Point defects in crystals that contain silicon, computed density of states near the Fermi level and defect formation energy

Below are density of states near the Fermi level and defect formation energy of 17 point defects in crystals that contain silicon. The values come from PBE calculations run in VASP.

```
crystal      crystal structure                                                                       defect  DOS within 0.4 eV of the Fermi level (states/eV per atom)  defect formation energy (eV)
Ta5Si3                P6_3/mcm                                             N interstitial, cell of 33 atoms                                                       0.48                        -3.259
Si3C2                     R-3m                             C-on-Si antisite (next to 1 C), cell of 40 atoms                                                       0.11                        -0.529
Ni7IrSi6Ge2                 Pm            Si-on-Ge antisite (next to 1 Ir, 5 Ni and 2 Si), cell of 32 atoms                                                       0.30                        -0.496
ZrTiSi4                   F222                                          Ti-on-Zr antisite, cell of 36 atoms                                                       0.37                        -0.046
Si4GeSn3                    Cm                                          Sn-on-Ge antisite, cell of 32 atoms                                                       0.07                         0.094
Si2Ge5Sn                  P3m1                            Si-on-Ge antisite (site 5 of 5), cell of 32 atoms                                                       0.08                         0.101
CoNi3Si8                  Pmmm                           Co-on-Si antisite (next to 4 Ni), cell of 24 atoms                                                       0.39                         0.480
SnGeSiC                    R3m  Ge-on-Si antisite, −2% biaxial strain in the (0001) plane, cell of 28 atoms                                                       0.08                         0.500
YNbBe2Si2                P-3m1                                                 Be vacancy, cell of 23 atoms                                                       0.28                         0.746
Na2Al2SiGe                P4mm             Na vacancy (next to 4 Al, 1 Ge, 4 Na and 4 Si), cell of 23 atoms                                                       0.18                         0.847
NbWMoSi6                  Fmm2                                             O interstitial, cell of 28 atoms                                                       0.26                         1.165
Ni5Pt3Si8                   Pm                                   Si vacancy (site 1 of 8), cell of 31 atoms                                                       0.30                         1.277
MoSi3C4                   P3m1                                             C interstitial, cell of 33 atoms                                                       0.24                         1.854
Si4GeC3                  P-43m                                            Si interstitial, cell of 33 atoms                                                       0.08                         2.336
Si8GeC7                     Pm                                    C vacancy (site 1 of 7), cell of 31 atoms                                                       0.10                         2.639
TaNbMoSi6                   P2                                                 Nb vacancy, cell of 35 atoms                                                       0.31                         3.351
ZrTi3Si8                  C222                                   Ti vacancy (site 1 of 2), cell of 23 atoms                                                       0.44                         3.970
```

No clear link between defect formation energy and density of states near the Fermi level appears in these data. Neutral defects only. Each energy assumes atoms are exchanged with the pure elements.